The following table gives the electron affinity and minimum direct gap of 11 films that contain indium, as calculated with HSEsol in VASP 6.6.1. These calculations were performed on structures relaxed in advance with PBEsol.

| crystal | crystal structure | film | electron affinity (eV) | minimum direct gap (eV) |
|---|---|---|---|---|
| In2AsN(110) | – | 9 Å, N at the surface | 5.1 | 0.180 |
| Ga2In2SbAsN2(11-20) | – | 7 Å, Sb at the surface | 4.4 | 0.553 |
| In3BiSb2(10-10) | – | 12 Å, Bi at the surface | 3.5 | 0.928 |
| In3Sb2As(10-10) | – | 12 Å, As at the surface | 4.1 | 1.071 |
| AlIn2AsP2(11-20) | P3m1 | 6.1 Å | 4.6 | 1.259 |
| ScInTeS(11-20) | – | 7 Å, Te at the surface | 3.7 | 1.424 |
| AlIn2Sb2As(11-20) | P3m1 | 8.9 Å | 3.8 | 1.527 |
| Sc2InCu3O6(11-20) | – | 10 Å, In at the surface | 3.1 | 2.099 |
| ScAlIn2N4(010) | – | 8 Å, N at the surface | 3.4 | 2.220 |
| Al3In2As2P3(11-20) | R3m | 8.1 Å | 4.0 | 2.249 |
| Cs2RbIn3Te6(101) | – | 8 Å, Cs at the surface | 2.9 | 2.253 |

The electron affinity was largest for In2AsN(110), at 5.1 eV, and smallest for Cs2RbIn3Te6(101), at 2.9 eV. The electron affinity and the minimum direct gap tended to move in opposite directions: where the electron affinity was larger, the minimum direct gap was usually smaller. An exception to this tendency was Al3In2As2P3(11-20): its electron affinity was larger than that of In3BiSb2(10-10) (4.0 eV against 3.5 eV), yet its minimum direct gap was larger (2.249 eV against 0.928 eV). Separating the 6 crystals that contain arsenic from the others gave a mean electron affinity of 4.3 eV for the former and 3.3 eV for the latter.